Crystals of space group C2/m that contain nitrogen and their density and mean nearest-neighbour distance

The table that follows gathers 15 crystals of space group C2/m that contain nitrogen together with their density and mean nearest-neighbour distance. The values are not measured but calculated, with MACE-MPA-0 as implemented in MACE 0.3.16. The mean atomic mass is derived from the formula of each crystal and not from the calculations.

\begin{tabular}{lrrr}
\hline
crystal & density (g/cm³) & mean nearest-neighbour distance (Å) & mean atomic mass (u) \\
\hline
W5Mo3N8 & 13.78 & 2.1722 & 82 \\
YGa4N5 & 6.57 & 2.0927 & 44 \\
Y2Sc3AlN6 & 4.84 & 2.2192 & 35 \\
AlIn3N4 & 7.49 & 2.1982 & 53 \\
YScAlN3 & 4.83 & 2.1435 & 34 \\
Sc3In2N5 & 6.01 & 2.2546 & 43 \\
Sc5Ga2N7 & 5.00 & 2.1933 & 33 \\
Sc5B2N7 & 3.65 & 1.8296 & 25 \\
ScGa2In3N6 & 7.28 & 2.2128 & 51 \\
Sc5Al2N7 & 4.19 & 2.1539 & 27 \\
CaCd2C3N6 & 3.76 & 1.5343 & 32 \\
Y6GaInN8 & 6.18 & 2.3681 & 52 \\
Zr2N2O & 5.98 & 2.1639 & 45 \\
Zr4Hf3N7 & 9.87 & 2.2587 & 71 \\
Mg2ZnC3N6 & 2.84 & 1.4846 & 20 \\
\hline
\end{tabular}

The density ranges from 2.84 g/cm³ for Mg2ZnC3N6 to 13.78 g/cm³ for W5Mo3N8. Looking down the table, I see that the crystals with a higher density mostly show a higher mean atomic mass too.

I note an exception in YGa4N5 and Y6GaInN8. Although YGa4N5 has a higher density (6.57 g/cm³) than Y6GaInN8 (6.18 g/cm³), its mean atomic mass of 44 u is lower than the 52 u found for Y6GaInN8. Despite its heavier atoms, Y6GaInN8 is less dense than YGa4N5. The reason is the volume per atom, 13.93 Å³ for Y6GaInN8 and 11.07 Å³ for YGa4N5. Calculations of this kind do not show whether all of these crystals can be made, and some of them exist only on paper.